Crystals that contain zinc: Debye temperature and bulk modulus

This table holds calculated Debye temperature and bulk modulus for 7 crystals that contain zinc. The calculations used PBE+D3 and were run in SIESTA.

| crystal | elastic Debye temperature (K) | bulk modulus (GPa) |
|---|---|---|
| Zn4TeSe3 (P-43m) | 241.1 | 61.22 |
| Zn3CdO4 (P3m1) | 319.1 | 114.15 |
| ZnTe (zinc blende) | 193.4 | 42.44 |
| ZnSnAs2 (I-42d) | 273.9 | 60.34 |
| ZnCdSeS (P3m1) | 226.3 | 65.80 |
| MgZnAl4O8 (F-43m) | 754.3 | 183.55 |
| ZnHg2Te3 (Imm2) | 147.6 | 44.40 |

Crystals with a higher bulk modulus mostly have a higher Debye temperature as well. The tendency does not hold for ZnCdSeS and ZnSnAs2. Here ZnCdSeS has the higher bulk modulus, 65.80 GPa against 60.34 GPa, but a lower Debye temperature, 226.3 K against 273.9 K. The mean Debye temperature is 194.0 K for crystals that contain tellurium, of which there are 3. For the rest it is 393.4 K. Of all crystals listed, MgZnAl4O8 has the highest Debye temperature (754.3 K) and ZnHg2Te3 the lowest (147.6 K).